Band gap and volume per atom for a set of crystals of space group I-42d that contain phosphorus

The values in the table come from LDA calculations in SIESTA and give the band gap and volume per atom of 11 crystals of space group I-42d that contain phosphorus.

```
crystal  band gap (eV)  volume per atom (Å³)
NaPN2              4.5                 10.59
ZnSiP2             1.2                 18.54
ZnGeP2             1.1                 19.64
MgSiP2             1.2                 20.47
Ga2AsP             1.2                 21.13
CdGeP2             0.9                 21.75
MgGeP2             1.4                 21.76
ZnSnP2             0.9                 21.97
Ga2SbP             0.9                 23.61
CdSnP2             0.4                 24.69
Ga2BiP             0.0                 24.81
```

The volume per atom and the band gap largely run against each other: a larger volume per atom usually comes with a smaller band gap. An exception is MgGeP2: its volume per atom of 21.76 Å³ is larger than that of ZnGeP2 (19.64 Å³), while its band gap of 1.4 eV is larger than that of ZnGeP2 (1.1 eV). The volume per atom is largest for Ga2BiP, at 24.81 Å³, and smallest for NaPN2, at 10.59 Å³.

The densities here come from LDA, which usually gives slightly small volumes and therefore slightly high densities.